Table of mean nearest-neighbour distance and density of states near the Fermi level: crystals that contain oxygen

The table lists mean nearest-neighbour distance and density of states near the Fermi level for 6 crystals that contain oxygen. All values were calculated with PBEsol+U in the unnamed plane-wave code.

```
crystal    structure  mean nearest-neighbour distance (Å)  DOS within 0.2 eV of the Fermi level (states/eV per atom)
TiWO5           Amm2                                1.877                                                       0.09
CoPdO2          R-3m                                1.911                                                       0.12
ScFeBi2O6     P4/mmm                                2.068                                                       0.49
La2ScFeO6     P4/mmm                                2.076                                                       0.39
PrO2        fluorite                                2.355                                                       1.14
MgCuO2         P-6m2                                2.026                                                       0.35
```

The table shows a tendency: a higher density of states near the Fermi level goes mostly with a larger mean nearest-neighbour distance. The tendency does not always hold. For ScFeBi2O6, the density of states near the Fermi level is higher than for La2ScFeO6 (0.49 states/eV per atom against 0.39 states/eV per atom), and still its mean nearest-neighbour distance is smaller (2.068 Å against 2.076 Å). 1.14 states/eV per atom for PrO2 is the highest density of states near the Fermi level listed. The lowest is 0.09 states/eV per atom, for TiWO5.